## Calculated Debye temperature, Young's modulus, mean nearest-neighbour distance and Fermi velocity of crystals of two elements

The following table holds calculated values. It gives the Debye temperature, Young's modulus, mean nearest-neighbour distance and Fermi velocity for 11 crystals of two elements. The calculations used AM05 in Quantum ESPRESSO 7.5.

| crystal | structure | elastic Debye temperature (K) | Young's modulus (GPa) | mean nearest-neighbour distance (Å) | mean Fermi velocity (×10⁵ m/s) |
|---|---|---|---|---|---|
| VC | rock salt | 992 | 562.0 | 2.056 | 4.88 |
| TaC | rock salt | 593 | 572.6 | 2.219 | 9.66 |
| HfN | rock salt | 510 | 424.5 | 2.250 | 10.95 |
| ZrN | rock salt | 674 | 399.1 | 2.276 | 10.34 |
| Ir2P | antifluorite | 350 | 282.0 | 2.391 | 10.00 |
| LiPt | CsCl type | 291 | 145.5 | 2.515 | 10.56 |
| ScS | rock salt | 507 | 148.0 | 2.574 | 7.58 |
| AlRu | CsCl type | 538 | 302.5 | 2.576 | 5.70 |
| Ir2Sb | antifluorite | 269 | 187.9 | 2.592 | 9.99 |
| ScSe | rock salt | 353 | 111.0 | 2.699 | 6.75 |
| ScSb | rock salt | 292 | 94.7 | 2.902 | 6.86 |

As a rule, a higher Young's modulus goes with a smaller mean nearest-neighbour distance in this table. Compare AlRu with LiPt. The Young's modulus is higher for AlRu (302.5 GPa against 145.5 GPa). The mean nearest-neighbour distance is larger for AlRu (2.576 Å against 2.515 Å). This runs against the tendency. The highest Young's modulus belongs to TaC. The lowest Young's modulus belongs to ScSb.